### Calculated lattice parameter c, density, lattice parameter b and mean nearest-neighbour distance of crystals of space group P2/m that contain fluorine

Calculations with PBE, performed in CP2K, provide the lattice parameter c, density, lattice parameter b and mean nearest-neighbour distance of the 9 crystals of space group P2/m that contain fluorine gathered in the following table.

| crystal | c (Å) | density (g/cm³) | b (Å) | mean nearest-neighbour distance (Å) |
|---|---|---|---|---|
| CaCuF3 | 5.94 | 2.886 | 3.706 | 1.99 |
| NaLiSc2F8 | 6.48 | 3.087 | 3.764 | 2.12 |
| SrCuF3 | 6.11 | 3.135 | 4.048 | 2.04 |
| AlSbP2F2 | 5.80 | 3.487 | 4.163 | 2.07 |
| MgCuF3 | 5.68 | 3.507 | 3.190 | 1.91 |
| CdCuF3 | 5.86 | 4.377 | 3.636 | 1.98 |
| LuScF6 | 6.64 | 5.169 | 3.847 | 2.16 |
| LuYF6 | 6.85 | 5.333 | 3.957 | 2.24 |
| LaLuF6 | 7.08 | 5.412 | 4.098 | 2.30 |

At one end of the range stands AlSbP2F2, with a lattice parameter b of 4.163 Å, and at the other MgCuF3, with 3.190 Å. In most cases, a crystal with a larger mean nearest-neighbour distance than another also has a larger lattice parameter b.

Among the departures from this tendency is LuYF6. Its mean nearest-neighbour distance of 2.24 Å exceeds the 2.07 Å of AlSbP2F2, whereas its lattice parameter b (3.957 Å) is smaller than the 4.163 Å found for AlSbP2F2. NaLiSc2F8 and SrCuF3 form one more exception. The mean nearest-neighbour distance is larger for NaLiSc2F8 (2.12 Å) than for SrCuF3 (2.04 Å), whereas the lattice parameter b of NaLiSc2F8 is smaller, with 3.764 Å against 4.048 Å for SrCuF3.